### Computed outward shift of the neighbours, defect formation energy and maximum shift of a host atom for a set of point defects in crystals that contain thallium

The following table gives calculated values for the outward shift of the neighbours, defect formation energy and maximum shift of a host atom of 8 point defects in crystals that contain thallium. The calculations were carried out in VASP 6.6.1 with PBEsol.

| crystal | crystal structure | defect | mean outward shift of neighbours (Å) | defect formation energy (eV) | max. shift of a host atom (Å) |
|---|---|---|---|---|---|
| Y3TlP4 | Pm-3m | P vacancy (next to 6 Y), cell of 31 atoms | 0.1 | 3.065 | 0.1 |
| Tl8Te3SeS4 | Cmm2 | Se-on-Te antisite (site 2 of 2), cell of 32 atoms | −0.1 | −0.209 | 0.1 |
| TlMo3Te3 | P6_3/m | Te-on-Tl antisite, cell of 28 atoms | 0.0 | 1.613 | 0.1 |
| MgTl | CsCl type | Mg vacancy, cell of 31 atoms | −0.1 | 0.268 | 0.1 |
| TlSbPBr | R3m | Tl-on-Sb antisite, cell of 28 atoms | 0.1 | 0.205 | 0.1 |
| InTlS2 | R-3m | In vacancy, cell of 27 atoms | 0.2 | 4.150 | 0.2 |
| Ba2TlPCl2 | P-6m2 | Tl-on-Ba antisite, cell of 24 atoms | 0.2 | 2.061 | 1.6 |
| TlAuP2 | R3m | Au vacancy, cell of 27 atoms | −0.7 | −0.796 | 2.3 |

The table suggests a connection between outward shift of the neighbours and defect formation energy. Crystals with a larger outward shift of the neighbours usually show a higher defect formation energy as well. The trend does not hold for the Tl-on-Sb antisite in TlSbPBr and the Te-on-Tl antisite in TlMo3Te3. Although the outward shift of the neighbours of the Tl-on-Sb antisite in TlSbPBr is larger (0.1 Å compared with 0.0 Å), its defect formation energy of 0.205 eV is lower than the 1.613 eV of the Te-on-Tl antisite in TlMo3Te3. We treat only neutral defects, and we compute their energies for atoms exchanged with the pure elements.